For 13 crystals of space group P6_3/mcm, the table reports the formation energy, maximum zone-centre phonon frequency without LO shift and bulk modulus. These are calculated values: UPET 0.3.1 was used with PET-OMat-S throughout.

```
crystal,formation energy (eV/atom),"max. phonon at Γ, no LO shift (cm⁻¹)",bulk modulus (GPa)
Mn5Sn3,0.17,260.94,61.0
Mn5Ga3,-0.03,315.99,75.5
Nb5C6,-0.10,678.46,235.2
Ta5C6,-0.23,732.43,254.1
Hf3Ga3Mo2,-0.39,256.70,142.3
Ta5P6,-0.55,405.85,102.7
Ti2Nb3Ge3,-0.59,385.44,158.1
Zr3W2Si3,-0.63,380.75,169.0
Nb5P6,-0.65,396.88,115.6
Hf3Ti2Ge3,-0.74,318.82,131.4
Zr3Ti2Ge3,-0.81,304.33,122.2
La5Pb3Br,-0.88,153.80,46.9
Zr3C2N,-1.11,637.58,225.5
```

Looking at the maximum zone-centre phonon frequency without LO shift and the bulk modulus side by side, the two tend to rise together. Compare Ta5P6 with Hf3Ga3Mo2. Although Ta5P6 has the higher maximum zone-centre phonon frequency without LO shift (405.85 cm⁻¹, against 256.70 cm⁻¹ for Hf3Ga3Mo2), its bulk modulus of 102.7 GPa is lower than the 142.3 GPa of Hf3Ga3Mo2.

Nb5P6 and Zr3W2Si3 also go against the tendency. Of the two, Nb5P6 has the higher maximum zone-centre phonon frequency without LO shift (396.88 cm⁻¹ versus 380.75 cm⁻¹), and still its bulk modulus is lower, with 115.6 GPa for Nb5P6 against 169.0 GPa for Zr3W2Si3. The mean bulk modulus is 238.3 GPa for the 3 crystals that contain carbon and 112.5 GPa for all the others. Ta5C6 has the highest bulk modulus in this set, 254.1 GPa, while La5Pb3Br has the lowest, 46.9 GPa.